Worked example with crystals of space group P3m1 that contain nitrogen and their lattice parameter a, density and formation energy

We calculated the lattice parameter a, density and formation energy for 9 crystals of space group P3m1 that contain nitrogen and collected the results in the table below. The method was PBE, and the program was ABINIT.

```
crystal    a (Å)  density (g/cm³)  formation energy (eV/atom)
HgSiBiN    4.030              7.9                      0.4835
HgSiSbN    3.948              6.8                      0.3682
HgSiAsN    3.753              6.8                      0.2143
HgSiPN     3.633              6.4                      0.1450
GaIn3N4    3.491              6.5                      0.0111
In3BN4     3.383              6.2                      0.2721
AlGaIn2N4  3.368              5.8                     -0.3139
AlIn2BN4   3.230              5.5                     -0.1201
InBN2      3.082              5.9                      0.2057
```

Looking down the lattice parameter a column, we found the largest value for HgSiBiN (4.030 Å) and the smallest for InBN2 (3.082 Å). When we sorted the crystals by density, the lattice parameter a mostly rose along with it: where the density was higher, the lattice parameter a was usually larger too.

Not all crystals followed this. Compared with HgSiPN, GaIn3N4 had a higher density, 6.5 g/cm³ against 6.4 g/cm³, and still a smaller lattice parameter a, 3.491 Å against 3.633 Å. We then looked at a series in which one element moved down its group while the rest stayed the same: HgSiPN 3.633 Å, HgSiAsN 3.753 Å, HgSiSbN 3.948 Å, HgSiBiN 4.030 Å. Here the lattice parameter a rose each time. Keep in mind that PBE usually overestimates volumes a little, which makes the densities slightly too low.